Volume per atom, minimum optical phonon frequency, formation energy and maximum zone-centre phonon frequency without LO shift in a set of crystals of space group I4/mmm

What follows is a table of volume per atom, minimum optical phonon frequency, formation energy and maximum zone-centre phonon frequency without LO shift for 10 crystals of space group I4/mmm, computed with SevenNet-l3i5 in SevenNet.

```
crystal     volume per atom (Å³)  min. optical phonon at Γ (cm⁻¹)  formation energy (eV/atom)  max. phonon at Γ, no LO shift (cm⁻¹)
YSc2InN4                   12.84                              156                      -1.278                                538.43
CoCu2                      11.61                              152                       0.100                                307.89
Zr2HfCN2                   12.44                              134                      -1.516                                577.24
Al4CoNiRu2                 12.87                              120                      -0.670                                333.68
La2AsO2                    21.07                               84                      -2.712                                455.40
Hf2Cd                      21.92                               71                      -0.088                                135.49
Cs2AuF4                    22.35                               40                      -2.012                                322.16
In2Pb3O6                   16.65                             -138                      -1.130                                549.31
Pt2BC2                     10.93                             -361                       0.949                               1237.27
Ge2BC2                     11.21                             -388                       0.819                               1829.82
```

The largest volume per atom in the table belongs to Cs2AuF4 at 22.35 Å³, and the smallest to Pt2BC2 at 10.93 Å³. Mostly, the crystals with a larger volume per atom show a lower formation energy. Compare Hf2Cd with Zr2HfCN2: Hf2Cd has the larger volume per atom, 21.92 Å³ against 12.44 Å³, while its formation energy of -0.088 eV/atom is higher than the -1.516 eV/atom of Zr2HfCN2. Hf2Cd and Cs2AuF4 have nearly the same volume per atom (21.92 Å³ and 22.35 Å³), yet their formation energy differs clearly, -0.088 eV/atom against -2.012 eV/atom. If you see a negative value among the phonon frequencies, it stands for an imaginary frequency. So the structure in this form is not stable.